Computed values of lattice parameter a, density, formation energy and band gap for crystals of space group P6_3/mcm that contain carbon

Listed here are 7 crystals of space group P6_3/mcm that contain carbon together with their lattice parameter a, density, formation energy and band gap, each calculated with r2SCAN in VASP.

```
crystal  a (Å)  density (g/cm³)  formation energy (eV/atom)  band gap (eV)
Li2CO3   4.585              2.6                      -2.027            4.4
In2CO3   5.376              5.1                      -1.053            0.0
Nb5C6    5.499              6.7                      -0.237            0.0
Tl2CO3   5.701              7.8                      -1.179            0.9
Rb2CO3   5.755              3.7                      -1.844            4.5
Cs2CO3   6.110              4.4                      -1.806            3.8
Li2Se3C  6.151              3.9                      -0.405            0.0
```

Within this set, the formation energy shows no evident dependence on the lattice parameter a. A similar lattice parameter a does not imply a similar formation energy: Cs2CO3 (6.110 Å) and Li2Se3C (6.151 Å) have values of the formation energy of -1.806 eV/atom and -0.405 eV/atom. Of the crystals in the table, Li2Se3C has the largest lattice parameter a (6.151 Å) and Li2CO3 the smallest (4.585 Å).